We take 17 crystals of space group I-4m2 that contain phosphorus and compare their density and Debye temperature, calculated with PBEsol using VASP 6.6.1.

| crystal | density (g/cm³) | elastic Debye temperature (K) |
|---|---|---|
| GaIn2Bi2P | 6.61 | 181 |
| In3SbP2 | 5.17 | 246 |
| AlIn2Sb2P | 4.97 | 247 |
| In5As2P3 | 5.12 | 269 |
| GaIn2As2P | 5.24 | 281 |
| In2BAs2P | 5.33 | 302 |
| Ga2InAs2P | 5.13 | 314 |
| Al8Sb4As3P | 3.88 | 332 |
| Al2InAsP2 | 3.71 | 378 |
| Al2GaSbP2 | 3.69 | 380 |
| Al2GaAsP2 | 3.41 | 437 |
| Lu2VPO8 | 6.40 | 451 |
| Al5As2P3 | 2.93 | 459 |
| InB2P3 | 4.15 | 554 |
| YScP2O8 | 4.01 | 627 |
| AlB2AsP2 | 3.43 | 677 |
| Al3PN2 | 2.94 | 691 |

A higher Debye temperature usually comes with a lower density here, with some exceptions. Compare Lu2VPO8 and AlIn2Sb2P. The Debye temperature of Lu2VPO8 is higher (451 K against 247 K), but its density is higher (6.40 g/cm³ against 4.97 g/cm³). Averaged over the 9 crystals that contain indium, the Debye temperature is 308 K, against 507 K for the rest.